Below are the minimum direct gap, mean nearest-neighbour distance, minimum optical phonon frequency and maximum zone-centre phonon frequency without LO shift of 16 crystals of space group I-4m2, all computed with PBEsol using VASP.

<table>
<tr><th>crystal</th><th>minimum direct gap (eV)</th><th>mean nearest-neighbour distance (Å)</th><th>min. optical phonon at Γ (cm⁻¹)</th><th>max. phonon at Γ, no LO shift (cm⁻¹)</th></tr>
<tr><td>SnBN2Cl</td><td>1.3</td><td>1.7844</td><td>162.61</td><td>1628.4</td></tr>
<tr><td>Zn2BeSe3</td><td>1.9</td><td>2.3453</td><td>64.84</td><td>509.4</td></tr>
<tr><td>LuScV2O8</td><td>2.7</td><td>1.7873</td><td>83.36</td><td>931.9</td></tr>
<tr><td>Mg5Te3Se2</td><td>2.0</td><td>2.6707</td><td>38.55</td><td>298.2</td></tr>
<tr><td>Sc2AlInN4</td><td>1.5</td><td>2.1300</td><td>-115.04</td><td>606.3</td></tr>
<tr><td>HfTiSi2O8</td><td>2.8</td><td>1.6997</td><td>130.01</td><td>1055.3</td></tr>
<tr><td>SiGeSn2O8</td><td>1.6</td><td>1.7616</td><td>103.82</td><td>952.9</td></tr>
<tr><td>B3SbP2</td><td>0.4</td><td>2.0246</td><td>162.54</td><td>745.2</td></tr>
<tr><td>Si2PbC3</td><td>1.0</td><td>1.9631</td><td>141.41</td><td>746.8</td></tr>
<tr><td>Li2MgZrO4</td><td>3.3</td><td>2.0919</td><td>-57.06</td><td>540.4</td></tr>
<tr><td>ZrSnO4</td><td>3.5</td><td>2.0584</td><td>138.46</td><td>694.2</td></tr>
<tr><td>BeCd2Te2Se</td><td>0.9</td><td>2.5594</td><td>40.71</td><td>447.4</td></tr>
<tr><td>HfSi2GeO8</td><td>1.6</td><td>1.6991</td><td>-68.65</td><td>1067.4</td></tr>
<tr><td>Al2BP3</td><td>0.9</td><td>2.2016</td><td>117.19</td><td>639.4</td></tr>
<tr><td>Al2InSb2As</td><td>0.3</td><td>2.6136</td><td>44.81</td><td>330.9</td></tr>
<tr><td>Cd2HgSeS2</td><td>0.3</td><td>2.5532</td><td>33.22</td><td>273.5</td></tr>
</table>

Mg5Te3Se2 has the largest mean nearest-neighbour distance in the table, 2.6707 Å, and HfSi2GeO8 the smallest mean nearest-neighbour distance, 1.6991 Å. Where the mean nearest-neighbour distance is larger, the maximum zone-centre phonon frequency without LO shift is usually lower. One exception is SnBN2Cl compared with HfTiSi2O8: a larger mean nearest-neighbour distance (1.7844 Å against 1.6997 Å), but a higher maximum zone-centre phonon frequency without LO shift (1628.4 cm⁻¹ against 1055.3 cm⁻¹). Similar mean nearest-neighbour distance does not mean similar maximum zone-centre phonon frequency without LO shift: SnBN2Cl and SiGeSn2O8 have 1.7844 Å and 1.7616 Å, but 1628.4 cm⁻¹ and 952.9 cm⁻¹. In this table a negative frequency denotes an imaginary mode. Its presence means the structure is unstable as given.